**Films that contain fluorine: band gap, electron affinity and ionisation energy**

The following table contains calculated values of the band gap, electron affinity and ionisation energy for 7 films that contain fluorine. The calculations were carried out in CP2K with PBE+D3(BJ). The crystal structures had been relaxed with PBEsol before these calculations.

```
crystal	crystal structure	film	band gap (eV)	electron affinity (eV)	ionisation energy (eV)
LiAgF4(001)	P2_1/c	8.1 Å	1.22	7.860	9.1
LaTeF(100)	P4/nmm	8.5 Å	1.57	3.387	5.0
Ba3Cl5F(10-10)	–	14 Å, F at the surface	4.91	1.939	6.8
NaF(110)	rock salt	6.6 Å	4.88	1.369	6.3
SrCaF4(101)	P4/mmm	12.9 Å	6.67	1.165	7.8
Sr4H7F(001)	–	14 Å, F at the surface	3.14	0.991	4.1
SrCa2F6(100)	I4/mmm	5.9 Å	5.43	0.908	6.3
```

As a rule, the crystals with the larger electron affinity are those with the smaller band gap. This does not hold for Ba3Cl5F(10-10) and Sr4H7F(001). The electron affinity of Ba3Cl5F(10-10) is larger (1.939 eV against 0.991 eV), but its band gap is larger (4.91 eV against 3.14 eV). The 3 crystals that contain strontium have a mean band gap of 5.08 eV, the others one of 3.15 eV. The smallest band gap is obtained for LiAgF4(001), with 1.22 eV, and the largest for SrCaF4(101), with 6.67 eV.